# Electron affinity, ionisation energy and minimum direct gap of films that contain antimony: calculated values

The table lists the electron affinity, ionisation energy and minimum direct gap of 7 films that contain antimony, calculated with PW91 in SIESTA. The crystal structures were relaxed beforehand with a different method, PBE.

```
crystal,crystal structure,film,electron affinity (eV),ionisation energy (eV),minimum direct gap (eV)
Al5Ga5In5Sb6As9(010),–,"10 Å, Sb at the surface",3.929,4.279,0.55
GaSb(110),zinc blende,11.0 Å,3.919,4.416,0.67
Ga3SbP2(110),–,"12 Å, Sb at the surface",3.696,3.998,0.70
AlGa2SbP2(11-20),P3m1,8.1 Å,3.927,4.924,1.28
Al3Ga2Sb3As2(010),Cm,4.3 Å,3.531,5.094,1.56
AlInSbAs(11-20),R3m,4.4 Å,3.509,5.102,1.59
Li2TaSbO6(11-20),R-3,10.4 Å,4.962,7.091,2.13
```

Of all entries, Li2TaSbO6(11-20) has the largest electron affinity (4.962 eV). The smallest belongs to AlInSbAs(11-20) (3.509 eV). For these crystals, the electron affinity is not a useful indicator of the minimum direct gap.